### A survey of density of states near the Fermi level, volume per atom and density in crystals that contain niobium

Listed below are 7 crystals that contain niobium together with their density of states near the Fermi level, volume per atom and density, as calculated with PBEsol in GPAW 26.7.0. The mean atomic mass column needs no calculation, since it is fixed by the formula of each crystal.

| crystal | structure | DOS within 0.2 eV of the Fermi level (states/eV per atom) | volume per atom (Å³) | density (g/cm³) | mean atomic mass (u) |
|---|---|---|---|---|---|
| Ba2TiNbS6 | P-3m1 | 0.11 | 22.30 | 4.525 | 61 |
| Ba2ZrNbO6 | P4/mmm | 0.22 | 14.06 | 6.553 | 55 |
| Nb2Mo2P3C | P3m1 | 0.31 | 13.70 | 7.313 | 60 |
| ZrNbC2 | P4/mmm | 0.31 | 11.75 | 7.353 | 52 |
| Nb6CN2 | P312 | 0.34 | 13.28 | 8.302 | 66 |
| NbCo2Ru | P4/mmm | 1.02 | 12.51 | 10.350 | 78 |
| Sc2TaNbAg4 | Pmm2 | 1.14 | 17.67 | 9.340 | 99 |

Of the crystals in the table, NbCo2Ru has the highest density, at 10.350 g/cm³, and Ba2TiNbS6 the lowest, at 4.525 g/cm³. There is a general tendency for the density of states near the Fermi level to be higher where the density is higher. One exception is NbCo2Ru: its density of 10.350 g/cm³ is higher than that of Sc2TaNbAg4 (9.340 g/cm³), but its density of states near the Fermi level, 1.02 states/eV per atom, is lower than the 1.14 states/eV per atom of Sc2TaNbAg4.